The table below lists the bulk modulus, mean nearest-neighbour distance and band gap of 6 crystals that contain germanium, all calculated with rev-vdW-DF2 in CP2K 2026.2.

| crystal | structure | bulk modulus (GPa) | mean nearest-neighbour distance (Å) | band gap (eV) |
|---|---|---|---|---|
| GePbSe2 | R3m | 26.9 | 2.740 | 0.33 |
| Sc3GaGe | Pm-3m | 58.0 | 2.706 | 0.00 |
| GeSn | wurtzite | 43.8 | 2.694 | 0.00 |
| LiPd2Ge | Heusler | 121.0 | 2.637 | 0.00 |
| Ge2SeS | Pm | 41.2 | 2.581 | 0.31 |
| Ge4SeS3 | R3m | 42.0 | 2.576 | 0.43 |

Compare the bulk modulus with the band gap: where the first is higher, the second is usually smaller. Compare Ge4SeS3 with GePbSe2. Although Ge4SeS3 has the higher bulk modulus of the two (42.0 GPa against 26.9 GPa), its band gap of 0.43 eV is larger than the 0.33 eV of GePbSe2. Split the table into the 3 crystals that contain selenium and the rest. The mean band gap is 0.36 eV in the first group and 0.00 eV in the second.